### Point defects in crystals that contain iron: calculated substitution energy and maximum atomic spin moment

For this exercise we take 11 point defects in crystals that contain iron and tabulate their substitution energy and maximum atomic spin moment, values that were calculated with r2SCAN using the unnamed code.

| crystal | crystal structure | defect | substitution energy (eV) | max. spin moment of an atom (μB) |
|---|---|---|---|---|
| FeNiPt2 | P4/mmm | Co-doped, cell of 32 atoms | 0.6 | 3.49 |
| Sr2TiFeO6 | Fm-3m | Ba-doped, cell of 40 atoms | 0.4 | 3.27 |
| FeIr4 | I4/m | Cu-doped, cell of 30 atoms | 0.6 | 3.21 |
| FeNi3 | Cu3Au type | Zn-doped, cell of 32 atoms | -0.1 | 3.20 |
| Fe2As | P4/nmm | Ni-doped, cell of 24 atoms | -0.3 | 2.95 |
| Fe2CoGe | F-43m | Al-doped, cell of 32 atoms | -0.6 | 2.86 |
| Fe | bcc | W-doped, cell of 32 atoms | 0.5 | 2.78 |
| Fe3Ge | Fm-3m | Ni-doped, cell of 32 atoms | -0.7 | 2.76 |
| GaFe3 | Fm-3m | Ge-doped, cell of 32 atoms | 0.2 | 2.69 |
| FeGe2 | I4/mcm | Mn-doped, cell of 24 atoms | -0.2 | 2.49 |
| LiLa2FeO6 | R-3 | Rh-doped, cell of 40 atoms | 2.6 | 2.46 |

No clear connection between the maximum atomic spin moment and the substitution energy can be read from these values. Among the crystals, 3 contain germanium. Their mean substitution energy is -0.5 eV, against 0.6 eV for the others. Of all the crystals in the table, Rh-doped LiLa2FeO6 has the highest substitution energy, 2.6 eV, and Ni-doped Fe3Ge the lowest, -0.7 eV. Each defect is neutral, and its energy is calculated for atoms exchanged with the pure elements.